Calculated mean nearest-neighbour distance, density and density of states near the Fermi level of crystals that contain palladium

The table gives the mean nearest-neighbour distance, density and density of states near the Fermi level calculated for 9 crystals that contain palladium. The calculations were performed with Quantum ESPRESSO at the PBEsol level.

\begin{tabular}{lrrr}
\hline
crystal & mean nearest-neighbour distance (Å) & density (g/cm³) & DOS within 0.2 eV of the Fermi level (states/eV per atom) \\
\hline
CoNi2PdSi4 (Pm) & 2.28 & 6.622 & 0.26 \\
Fe2CoPd (P3m1) & 2.50 & 9.423 & 1.07 \\
NiPdSn2 (Pmn2\_1) & 2.58 & 9.450 & 0.28 \\
GaPd (P2\_13) & 2.53 & 10.083 & 0.27 \\
Au3PdSn4 (P-3m1) & 2.78 & 11.239 & 0.32 \\
Mn2PdPt (Pmmm) & 2.67 & 11.842 & 0.45 \\
CuAuPd2 (P3m1) & 2.65 & 13.538 & 0.76 \\
Pd3Ir (P2\_1/m) & 2.68 & 14.739 & 1.56 \\
PdPt (CsCl type) & 2.68 & 16.823 & 1.13 \\
\hline
\end{tabular}

On the whole, crystals with a higher density are found to have a larger mean nearest-neighbour distance. Contrary to this tendency, CuAuPd2 has a higher density than Au3PdSn4 (13.538 g/cm³ against 11.239 g/cm³), while its mean nearest-neighbour distance is smaller (2.65 Å against 2.78 Å).